Calculated density and Debye temperature of crystals that contain zirconium

Calculations with PET-MAD-S 1.6 in UPET 0.3.1 gave the density and Debye temperature shown here. The set covers 13 crystals that contain zirconium.

| crystal | structure | density (g/cm³) | elastic Debye temperature (K) |
|---|---|---|---|
| Zr2SbAs3S12 | Pm | 2.9 | 161.61 |
| ZrTi4N5 | C2/m | 5.8 | 769.22 |
| ZrTi2N3 | Immm | 6.0 | 734.47 |
| ZrHfSi2C4 | Cm | 6.1 | 449.65 |
| ZrTi2MoN4 | R3m | 6.8 | 633.94 |
| ScZr5VTe2 | Amm2 | 6.9 | 308.51 |
| ZrTiPt2Si4 | Pm | 8.8 | 351.07 |
| ZrHf2TiN4 | Pmm2 | 10.1 | 536.25 |
| Zr2Hf2CN3 | R-3m | 10.2 | 543.90 |
| Zr3Hf3CN5 | P2/m | 10.2 | 534.00 |
| Zr2Hf3N5 | C2/m | 11.0 | 502.39 |
| ZrHf5CN5 | Cm | 12.4 | 490.91 |
| ZrTa4C5 | R-3m | 12.7 | 501.74 |

The Debye temperature is highest for ZrTi4N5 and lowest for Zr2SbAs3S12. The two values are 769.22 K and 161.61 K. Plotted against the Debye temperature, the density shows no clear pattern. Mean Debye temperature: 593.13 K for the 8 crystals that contain nitrogen, 354.52 K for the others.